**Computed values of density and mean nearest-neighbour distance for crystals of two elements**

The following table holds calculated density and mean nearest-neighbour distance for 19 crystals of two elements. The calculations used PBE+D4 and were run in CP2K. The column of mean atomic mass follows from the chemical formula and was not calculated.

| crystal | structure | density (g/cm³) | mean atomic mass (u) | mean nearest-neighbour distance (Å) |
|---|---|---|---|---|
| Al2O3 | R-3c | 3.95 | 20.4 | 1.862 |
| SiC | wurtzite | 3.24 | 20.0 | 1.878 |
| HgO | Pnma | 10.56 | 108.3 | 2.077 |
| MgO | rock salt | 3.47 | 20.2 | 2.129 |
| ZnO | rock salt | 6.77 | 40.7 | 2.153 |
| HgO | zinc blende | 9.78 | 108.3 | 2.286 |
| AgP2 | P2_1/c | 5.11 | 56.6 | 2.288 |
| GaS | rock salt | 4.82 | 50.9 | 2.599 |
| CaCu5 | F-43m | 6.93 | 59.6 | 2.605 |
| HgSe | zinc blende | 7.79 | 139.8 | 2.684 |
| LiAl | Fd-3m | 1.81 | 17.0 | 2.724 |
| GaSe | NiAs type | 6.00 | 74.3 | 2.745 |
| Te5Se | C2 | 6.42 | 119.5 | 2.842 |
| CdSe | WC type | 6.68 | 95.7 | 2.882 |
| MgAl3 | Cmmm | 2.52 | 26.3 | 2.894 |
| CaCl2 | fluorite | 2.45 | 37.0 | 2.900 |
| LaS | rock salt | 5.70 | 85.5 | 2.920 |
| BaCl2 | P-62m | 3.86 | 69.4 | 3.171 |
| NaTl | Fd-3m | 6.87 | 113.7 | 3.292 |

In most cases, where the mean atomic mass is higher, the density is higher too. Te5Se and CaCu5 go against this tendency: Te5Se has the higher mean atomic mass of the two (119.5 u against 59.6 u), yet its density, 6.42 g/cm³, is lower than that of CaCu5, 6.93 g/cm³. That Te5Se is less dense than CaCu5 although its atoms are heavier is explained by the space they occupy. Each atom of Te5Se takes 30.91 Å³, each atom of CaCu5 only 14.30 Å³. Of the crystals in the table, HgO (Pnma) has the highest density, 10.56 g/cm³, and LiAl the lowest density, 1.81 g/cm³.